Computed bulk modulus and mean nearest-neighbour distance for crystals of three elements

For 8 crystals of three elements, the table gives the bulk modulus and mean nearest-neighbour distance as calculated with MACE-MPA-0+D3(BJ) in MACE.

```
crystal   structure  bulk modulus (GPa)  mean nearest-neighbour distance (Å)
Ce2SnO6       P-3m1              184.16                                 2.26
ZrPtS4         P2/m               50.68                                 2.45
SrCa3O4        C2/m              108.59                                 2.39
Ba3Lu2O6     I4/mmm               92.65                                 2.27
Al3GaO6         R-3              187.45                                 1.87
In4Sb3P       P-43m               48.28                                 2.68
VSnS4          P3m1               45.17                                 2.47
GaAlP2       Pmn2_1               92.47                                 2.36
```

The crystals with a higher bulk modulus mostly have a smaller mean nearest-neighbour distance. Compared with Ba3Lu2O6, SrCa3O4 has the higher bulk modulus (108.59 GPa against 92.65 GPa), yet its mean nearest-neighbour distance is larger, at 2.39 Å against 2.27 Å. The mean nearest-neighbour distance ranges from 1.87 Å for Al3GaO6 to 2.68 Å for In4Sb3P.